The gap between filled and empty levels and maximum shift of a host atom of point defects in crystals that contain boron

The following table summarises calculated gap between filled and empty levels and maximum shift of a host atom for 10 point defects in crystals that contain boron, obtained with r2SCAN in the unnamed plane-wave code.

| crystal | crystal structure | defect | gap between filled and empty levels (eV) | max. shift of a host atom (Å) |
|---|---|---|---|---|
| FeBO3 | R-3c | O interstitial, cell of 41 atoms | 1.674 | 0.729 |
| BC2N | P222_1 | N vacancy, −0.8% biaxial strain in the (010) plane, cell of 63 atoms | 0.976 | 0.135 |
| AlGaBAs3 | P3m1 | Al-on-Ga antisite, cell of 24 atoms | 0.589 | 0.005 |
| Mg3BN3 | P4/mmm | B interstitial, cell of 57 atoms | 0.586 | 0.726 |
| B4C | R-3m | C vacancy (2-fold site), cell of 59 atoms | 0.430 | 0.276 |
| Al2Ga3BSb5As | Cm | B interstitial, cell of 25 atoms | 0.000 | 0.740 |
| NaMgBO3 | C2/c | Mg-on-Na antisite, cell of 36 atoms | 0.000 | 0.282 |
| RbBe2BO3F2 | R32 | B vacancy, cell of 35 atoms | 0.000 | 0.089 |
| Ga2BP3 | Cc | B interstitial, cell of 37 atoms | 0.000 | 0.713 |
| BSb | zinc blende | Cu interstitial, cell of 33 atoms | 0.000 | 0.082 |

The two ends of the range in maximum shift of a host atom are marked by the B interstitial in Al2Ga3BSb5As, with 0.740 Å, and by the Al-on-Ga antisite in AlGaBAs3, with 0.005 Å. Comparing the gap between filled and empty levels with the maximum shift of a host atom across the table reveals no clear trend. Although the gap between filled and empty levels of the Al-on-Ga antisite in AlGaBAs3 (0.589 eV) is close to that of the B interstitial in Mg3BN3 (0.586 eV), the maximum shift of a host atom is 0.005 Å for the one and 0.726 Å for the other.